**Band gap on the k-point mesh, net spin moment per atom and formation energy across a set of crystals that contain oxygen**

In the following table, 14 crystals that contain oxygen are compared by their band gap on the k-point mesh, net spin moment per atom and formation energy. These values come from calculations with PBE+U in VASP. Zero stands for any gap under 0.1 eV.

\begin{tabular}{lrrr}
\hline
crystal & gap on the k-point mesh (eV) & net moment per atom (μB) & formation energy (eV/atom) \\
\hline
Sr2MnAs2O9 (C2/c) & 0.19 & 0.214 & -2.33 \\
Sr4Fe6O13 (Fmm2) & 3.05 & 0.000 & -2.21 \\
Ba2MnGaO5 (Ima2) & 0.00 & 0.446 & -2.60 \\
HfV2SnO8 (I-42m) & 0.25 & 0.167 & -2.57 \\
NaNbVO4 (C2) & 0.91 & 0.214 & -2.49 \\
La2MnSbO7 (Imma) & 0.16 & 0.364 & -2.92 \\
Li3TiCr3O8 (C2/m) & 2.51 & 0.200 & -2.60 \\
TaV2O6 (P4\_2nm) & 0.98 & 0.333 & -2.85 \\
K2Ni3O4 (C2/c) & 1.96 & 0.000 & -1.20 \\
KLiMn3O7 (Fmmm) & 0.81 & 0.750 & -1.96 \\
Cs6TiCrO7 (Pc) & 2.28 & 0.133 & -2.20 \\
Mg4Fe2O7 (Cmce) & 2.47 & 0.000 & -2.33 \\
KVCoO4 (Pnma) & 2.43 & 0.000 & -2.04 \\
VPbB3O7 (Cmme) & 1.98 & 0.000 & -2.59 \\
\hline
\end{tabular}

Taking only the 4 crystals that contain manganese, the mean net spin moment per atom comes out as 0.444 μB, compared with 0.105 μB for the remaining ones. When the crystals are compared, those with a larger net spin moment per atom usually show a smaller band gap on the k-point mesh, though there may be exceptions. An exception is Li3TiCr3O8: its net spin moment per atom is larger than that of K2Ni3O4 (0.200 μB against 0.000 μB), yet its band gap on the k-point mesh is larger (2.51 eV against 1.96 eV).